Point defects in crystals that contain tin, maximum atomic spin moment, change in volume per atom and distance to the site's neighbours

For 6 point defects in crystals that contain tin I calculated the maximum atomic spin moment, change in volume per atom and distance to the site's neighbours with PBEsol, using the unnamed code. The results are in the table below.

```
crystal   crystal structure                      defect  max. spin moment of an atom (μB)  change in volume (%)  mean distance to neighbours (Å)
SnO2               P4_2/mnm  Mn-doped, cell of 24 atoms                             2.557                  -3.1                             1.93
Sn                  diamond                    12.5% Fe                             2.548                  -8.1                             2.55
AuSn              NiAs type   V-doped, cell of 32 atoms                             1.975                  -0.9                             2.78
ZnSnP2                I-42d  Mo-doped, cell of 40 atoms                             1.034                  -1.0                             2.35
SnSiO4                 Cmmm                     12.5% N                             0.621                   1.7                             2.06
CdSiSnO5               C2/c  Al-doped, cell of 32 atoms                             0.118                   0.9                             1.76
```

On the whole, change in volume per atom falls as maximum atomic spin moment rises in this table, with some exceptions. One exception is Mn-doped SnO2: its maximum atomic spin moment is larger than that of Sn with 12.5% Fe (2.557 μB against 2.548 μB), yet its change in volume per atom is larger (-3.1 % against -8.1 %). The largest change in volume per atom in the table belongs to SnSiO4 with 12.5% N (1.7 %), the smallest to Sn with 12.5% Fe (-8.1 %). The maximum atomic spin moment hardly separates Mn-doped SnO2 (2.557 μB) from Sn with 12.5% Fe (2.548 μB). The change in volume per atom does: -3.1 % against -8.1 %.